Mean nearest-neighbour distance, ionisation energy, electron affinity and surface energy: results for films that contain zinc

This table holds mean nearest-neighbour distance, ionisation energy, electron affinity and surface energy for 7 films that contain zinc. The calculations used r2SCAN as implemented in the unnamed code.

```
crystal            crystal structure   film  mean nearest-neighbour distance (Å)  ionisation energy (eV)  electron affinity (eV)  surface energy (J/m²)
Mn2ZnO6(11-20)                 P-31m  9.6 Å                                 1.79                     7.0                   6.922                   1.05
ZnAlPS(11-20)                    R3m  5.7 Å                                 2.28                     5.9                   4.361                   0.84
Zn2GaNO2(100)                 Cmc2_1  9.6 Å                                 1.91                     5.7                   3.849                   0.95
Mg2Zn3CdO6(10-10)               P31m  5.0 Å                                 1.92                     5.9                   3.667                   1.33
Zn4CdTe4Se(100)                 Imm2  4.3 Å                                 2.52                     5.7                   2.981                   0.26
BaSrZn2S2O2(010)                Amm2  9.6 Å                                 2.20                     4.8                   2.377                   0.82
BaZn2P2(100)                  I4/mmm  4.0 Å                                 2.47                     3.6                   2.032                   0.66
```

In most cases, the crystal with the higher surface energy has the smaller mean nearest-neighbour distance. The trend fails for ZnAlPS(11-20) and BaSrZn2S2O2(010). ZnAlPS(11-20) has the higher surface energy of the two, 0.84 J/m² against 0.82 J/m². Still, its mean nearest-neighbour distance is larger, at 2.28 Å against 2.20 Å. The mean nearest-neighbour distance is largest for Zn4CdTe4Se(100), with 2.52 Å, and smallest for Mn2ZnO6(11-20), with 1.79 Å.